# Results for crystals of four elements: effective electron mass and band gap

For 6 crystals of four elements, the effective electron mass and band gap were calculated with PBEsol using Elk, and the results are collected in the table below. The geometries come from an earlier relaxation with r2SCAN. No calculation was needed for the mean atomic mass, which is obtained from the formula.

| crystal | electron mass (mₑ) | mean atomic mass (u) | band gap (eV) |
|---|---|---|---|
| La2AlInO6 (R-3) | 0.647 | 52 | 4.075 |
| Ba2HI2F (P-4m2) | 0.510 | 91 | 3.480 |
| K2NaAsCl6 (Fm-3m) | 0.521 | 39 | 3.021 |
| SrMg2AsP (P3m1) | 0.370 | 48 | 1.273 |
| CaMg2AsP (P3m1) | 0.382 | 39 | 1.270 |
| GaBSbAs (R3m) | 0.299 | 69 | 0.616 |

As the effective electron mass becomes larger, the band gap mostly becomes larger too, with some exceptions. Compare K2NaAsCl6 with Ba2HI2F: K2NaAsCl6 has the larger effective electron mass (0.521 mₑ against 0.510 mₑ) but the smaller band gap (3.021 eV against 3.480 eV). Of the crystals in the table, La2AlInO6 has the largest effective electron mass (0.647 mₑ) and GaBSbAs the smallest effective electron mass (0.299 mₑ).